The lattice parameter c and mean nearest-neighbour distance of crystals of space group I4/m that contain oxygen, as calculated

Below, the lattice parameter c and mean nearest-neighbour distance are listed for 6 crystals of space group I4/m that contain oxygen. These values were obtained from calculations with PET-MAD-S 1.6+D3(BJ) in UPET 0.3.1. The mean atomic mass is not a result of the calculations but follows directly from the formula.

```
crystal,mean atomic mass (u),c (Å),mean nearest-neighbour distance (Å)
HfTiPb2O6,73.68,8.10,2.111
Sr2ZrTiO6,41.03,8.09,2.098
Sr2HfTiO6,49.76,8.06,2.097
Sr2TiSnO6,43.78,8.00,2.093
Sr2ScVO6,36.71,7.89,2.040
Ca2ScVO6,27.20,7.83,1.995
```

The order of the crystals by mean nearest-neighbour distance is the same as their order by lattice parameter c, for every crystal in the table. Of all crystals listed, HfTiPb2O6 has the largest lattice parameter c, at 8.10 Å, and Ca2ScVO6 the smallest, at 7.83 Å. Whether all of these crystals can actually be made is not shown by such calculations, and some exist only on paper.